The following table collects net spin moments per atom for 9 crystals that contain nickel. These are calculated values, obtained with AM05 using SIESTA. These calculations start from structures that had been relaxed with PBEsol, not with the method used for the values themselves. Unlike the other columns, the mean atomic mass does not come from the calculations but from the formula of each crystal.

```
crystal   structure  net moment per atom (μB)  mean atomic mass (u)
MnInNi2     Heusler                       1.0                 71.79
FeCoNi2         R3m                       1.3                 58.04
Fe8Ni3Cu      P-3m1                       1.8                 57.20
Fe5Ni          Cmmm                       2.0                 56.32
FeNiW2O8         P2                       0.5                 50.85
Mn3NiN        P-4m2                       0.0                 47.50
Al6Co2Ni      P-31m                       0.1                 37.61
Sc5NiN6       P-3m1                       0.1                 30.63
NaNiO2       P2_1/c                       0.2                 28.42
```

There is a tendency in the table for the net spin moment per atom to be larger where the mean atomic mass is higher. MnInNi2 and Fe5Ni are one example that goes against this tendency. MnInNi2 has the higher mean atomic mass (71.79 u against 56.32 u), but its net spin moment per atom is smaller: 1.0 μB against 2.0 μB. The mean net spin moment per atom is 1.4 μB for the 4 crystals that contain iron, and 0.3 μB for those that do not.